# Films with (001) faces that contain arsenic, computed ionisation energy and mean nearest-neighbour distance

Calculations with PBE in GPAW gave ionisation energy and mean nearest-neighbour distance for 7 films with (001) faces that contain arsenic. The results are listed below.

| crystal | crystal structure | film | ionisation energy (eV) | mean nearest-neighbour distance (Å) |
|---|---|---|---|---|
| CdAs(001) | Pbca | 12.2 Å | 4.5 | 2.567 |
| In2AsP(001) | P2_13 | 11.1 Å | 4.9 | 2.563 |
| GaAs(001) | Pa-3 | 7.1 Å | 5.2 | 2.468 |
| ZnAs(001) | Pbca | 11.5 Å | 4.7 | 2.448 |
| NaMgAs(001) | P4/nmm | 21.6 Å | 3.0 | 2.833 |
| InAs(001) | Pa-3 | 11.3 Å | 4.8 | 2.628 |
| Na3AsS4(001) | P-42_1c | 7.2 Å | 6.2 | 2.441 |

The mean nearest-neighbour distance is largest for NaMgAs(001) (2.833 Å) and smallest for Na3AsS4(001) (2.441 Å). Where the mean nearest-neighbour distance is larger, the ionisation energy is mostly lower.

Compare In2AsP(001) and ZnAs(001). For In2AsP(001), the mean nearest-neighbour distance is 2.563 Å, for ZnAs(001) it is 2.448 Å. So the mean nearest-neighbour distance of In2AsP(001) is larger. But the ionisation energy of In2AsP(001), 4.9 eV, is higher than that of ZnAs(001), 4.7 eV. For ZnAs(001) and Na3AsS4(001), the mean nearest-neighbour distance is close: 2.448 Å and 2.441 Å. The ionisation energy, however, is 4.7 eV for ZnAs(001) and 6.2 eV for Na3AsS4(001).